Crystals that contain nitrogen: mean nearest-neighbour distance and density of states near the Fermi level

We calculated the mean nearest-neighbour distance and density of states near the Fermi level of 10 crystals that contain nitrogen with r2SCAN, using GPAW 26.7.0. The values are collected below.

| crystal | structure | mean nearest-neighbour distance (Å) | DOS within 0.2 eV of the Fermi level (states/eV per atom) |
|---|---|---|---|
| In2SbN | P-4m2 | 2.3889 | 0.404 |
| Ti2InN | P6_3/mmc | 2.3170 | 0.533 |
| Al3Sb2N | P3m1 | 2.2916 | 0.153 |
| ZrMoN2 | P-3m1 | 2.2238 | 0.352 |
| ZrHf2MoN4 | P4mm | 2.1792 | 0.408 |
| HfW2CN2 | P3m1 | 2.1647 | 0.417 |
| MoSiN2 | P4/mmm | 2.1345 | 0.564 |
| WMoN | I-4m2 | 2.0974 | 0.593 |
| RuWCN | P3m1 | 2.0967 | 0.445 |
| Ti2Mo2CN | I-4m2 | 2.0187 | 0.807 |

The highest density of states near the Fermi level in the table belongs to Ti2Mo2CN (0.807 states/eV per atom), the lowest to Al3Sb2N (0.153 states/eV per atom). The mean nearest-neighbour distance mostly runs against the density of states near the Fermi level. A crystal whose density of states near the Fermi level is higher usually has a smaller mean nearest-neighbour distance. Compare Ti2InN and ZrHf2MoN4: the density of states near the Fermi level of Ti2InN is higher (0.533 states/eV per atom against 0.408 states/eV per atom), while its mean nearest-neighbour distance of 2.3170 Å is larger than the 2.1792 Å of ZrHf2MoN4. A further case is In2SbN against Al3Sb2N: density of states near the Fermi level of 0.404 states/eV per atom for In2SbN and 0.153 states/eV per atom for Al3Sb2N, so In2SbN has the higher density of states near the Fermi level, whereas the mean nearest-neighbour distance of In2SbN is larger (2.3889 Å against 2.2916 Å).